### Calculated mean nearest-neighbour distance, transverse speed of sound, density and Young's modulus of crystals that contain silver

For 14 crystals that contain silver, the mean nearest-neighbour distance, transverse speed of sound, density and Young's modulus were calculated with PET-MAD-S 1.6 using UPET, and the results are collected in the following table.

| crystal | mean nearest-neighbour distance (Å) | transverse speed of sound (km/s) | density (g/cm³) | Young's modulus (GPa) |
|---|---|---|---|---|
| Cs4LiAgBi2 (C2/m) | 3.35 | 1.072 | 5.0 | 15 |
| InAg2Sn (Cmmm) | 3.09 | 1.236 | 8.9 | 38 |
| Ag3Au (Cu3Au type) | 2.92 | 1.536 | 12.3 | 79 |
| NaSc2AgTe2Se2 (P4/mmm) | 2.88 | 2.448 | 5.4 | 84 |
| Ag3Pt (I4/mmm) | 2.86 | 1.618 | 12.9 | 92 |
| Li4AgAuSb2 (P-4m2) | 2.84 | 1.810 | 6.7 | 58 |
| AgPd3 (Cu3Au type) | 2.80 | 1.946 | 11.4 | 118 |
| TiAg3 (Imm2) | 2.80 | 1.860 | 9.1 | 85 |
| CuAg5Sn6 (R-3) | 2.73 | 1.201 | 8.1 | 33 |
| NaSc2AgSe4 (P4/mmm) | 2.72 | 2.943 | 5.2 | 114 |
| NbAgRu2 (Heusler) | 2.70 | 2.320 | 11.1 | 164 |
| AgSbS3 (C2/m) | 2.40 | 1.337 | 4.2 | 19 |
| Na3AgF4 (Pm-3m) | 2.37 | 2.363 | 4.0 | 58 |
| CuAgHgGeS4 (I-4) | 2.33 | 1.897 | 5.5 | 54 |

Where the Young's modulus is higher, the transverse speed of sound is mostly higher too. Compared with Na3AgF4, Ag3Pt has the higher Young's modulus (92 GPa against 58 GPa). Even so, its transverse speed of sound is lower: 1.618 km/s against 2.363 km/s. Another counterexample is provided by Ag3Au and CuAgHgGeS4. With 79 GPa, Ag3Au has a higher Young's modulus than CuAgHgGeS4, which has 54 GPa, but the transverse speed of sound of Ag3Au, 1.536 km/s, is lower than that of CuAgHgGeS4, 1.897 km/s. Taken on their own, the 3 crystals that contain sodium give a mean transverse speed of sound of 2.585 km/s, against 1.621 km/s for the rest.